Band gaps of crystals of space group Cmc2_1

The following table contains calculated values of band gaps for 8 crystals of space group Cmc2_1. The calculations were carried out in GPAW with revPBE. The structures were not relaxed in these calculations. They had already been relaxed with PBE. The mean atomic mass in the table is not a result of the calculations. It follows directly from the formula.

| crystal | band gap (eV) | mean atomic mass (u) |
|---|---|---|
| MgTi2O5 | 2.8 | 25.00 |
| Ge2N2O | 2.7 | 37.85 |
| MgGeO2 | 1.9 | 32.23 |
| MnS | 1.6 | 43.50 |
| ZnGeO2 | 1.3 | 42.50 |
| Cs2TeSe2 | 0.8 | 110.27 |
| Cs2Se3 | 0.8 | 100.55 |
| Cs2Te3 | 0.6 | 129.72 |

The smallest band gap in this set, 0.6 eV, belongs to Cs2Te3, and the largest band gap, 2.8 eV, belongs to MgTi2O5. It can be seen that mean atomic mass and band gap mostly run in opposite directions: the crystals with a higher mean atomic mass usually have a smaller band gap.

Not all crystals follow the trend, as Ge2N2O and MgGeO2 show. The mean atomic mass is higher for Ge2N2O (37.85 u versus 32.23 u), but the band gap of Ge2N2O, 2.7 eV, is larger than that of MgGeO2, 1.9 eV. If only the 3 crystals that contain caesium are considered, a mean band gap of 0.7 eV is obtained, compared with 2.1 eV for the remaining crystals.